This brief covers 8 crystals of space group P-3m1. The formation energy, mean nearest-neighbour distance and density in the table come from my r2SCAN-L calculations in VASP. Mean atomic masses come from the chemical formulas and are not part of the computed results.

| crystal | formation energy (eV/atom) | mean nearest-neighbour distance (Å) | density (g/cm³) | mean atomic mass (u) |
|---|---|---|---|---|
| Y3Mg2Al | -0.253 | 3.19 | 3.72 | 57 |
| Y3Mg2Zn | -0.185 | 3.17 | 4.15 | 63 |
| Y3Mg2Sn | -0.367 | 3.17 | 4.56 | 72 |
| In3Cu2 | 0.037 | 2.75 | 7.95 | 94 |
| Cu2Sn3 | 0.157 | 2.71 | 7.43 | 97 |
| Ga3Cu2 | -0.022 | 2.49 | 7.31 | 67 |
| Al3Cu2 | -0.175 | 2.45 | 4.74 | 42 |
| CrMoP2 | -0.505 | 2.37 | 6.45 | 52 |

I find the highest formation energy for Cu2Sn3 (0.157 eV/atom) and the lowest for CrMoP2 (-0.505 eV/atom). As a rule, the formation energy is higher where the density is higher, with some exceptions. Compare CrMoP2 with Y3Mg2Zn: CrMoP2 has the higher density (6.45 g/cm³ versus 4.15 g/cm³), but a formation energy (-0.505 eV/atom) that is lower than that of Y3Mg2Zn (-0.185 eV/atom). For the 4 entries that contain copper, the mean formation energy comes to -0.001 eV/atom. For the others it is -0.328 eV/atom.